### Calculated ionisation energy and electron affinity for films that contain aluminium

With revTPSS in VASP, the ionisation energy and electron affinity were calculated for 7 films that contain aluminium. The results are listed in the table. Before these calculations, the structures had been relaxed with PBEsol.

| crystal | crystal structure | film | ionisation energy (eV) | electron affinity (eV) |
|---|---|---|---|---|
| LiAlO2(001) | P4_12_12 | 4.7 Å | 6.1 | 2.4 |
| AlN(10-10) | wurtzite | 16.2 Å | 5.7 | 2.8 |
| AlGaInAs3(11-20) | P3m1 | 8.2 Å | 5.1 | 4.0 |
| AlIn2N3(010) | Imm2 | 20.3 Å | 5.0 | 4.5 |
| Al3SbAs2(010) | Imm2 | 12.4 Å | 4.9 | 4.4 |
| Na3AlP2(001) | Ibam | 9.0 Å | 4.0 | 2.7 |
| YAlN2(11-20) | R-3m | 9.6 Å | 3.2 | 1.8 |

The ionisation energy ranges from 3.2 eV for YAlN2(11-20) to 6.1 eV for LiAlO2(001). A clear link between electron affinity and ionisation energy is not seen here.